The mean nearest-neighbour distance, minimum optical phonon frequency and density of states near the Fermi level of 12 crystals of space group I4/mmm that contain germanium are given below. Each value is a calculated result. The calculations used r2SCAN in the unnamed code.

| crystal | mean nearest-neighbour distance (Å) | min. optical phonon at Γ (cm⁻¹) | DOS within 0.2 eV of the Fermi level (states/eV per atom) |
|---|---|---|---|
| NaZn2Ge2 | 2.6404 | 55.12 | 0.19 |
| Ru2Ge3 | 2.5910 | 82.53 | 0.38 |
| ReGe2 | 2.6829 | 152.35 | 0.50 |
| YNi2Ge2 | 2.4939 | 73.65 | 0.62 |
| LaNi2Ge2 | 2.5485 | 22.55 | 0.75 |
| ThRu2Ge2 | 2.6110 | 87.84 | 0.44 |
| ThNi2Ge2 | 2.5323 | 42.11 | 0.54 |
| TiGe3 | 2.6966 | 25.52 | 0.57 |
| LaPd2Ge2 | 2.6889 | 47.04 | 0.51 |
| Ge2BC2 | 1.6476 | −313.60 | 0.15 |
| LuNi2Ge2 | 2.4734 | 78.48 | 0.60 |
| LaScGe | 3.0208 | 75.97 | 1.18 |

There is no clear trend of the minimum optical phonon frequency with the mean nearest-neighbour distance in this table. The mean nearest-neighbour distance ranges from 1.6476 Å to 3.0208 Å. The low end is Ge2BC2. The high end is LaScGe. A negative value in this table stands for an imaginary phonon frequency. An imaginary frequency means that the structure is not stable in this form.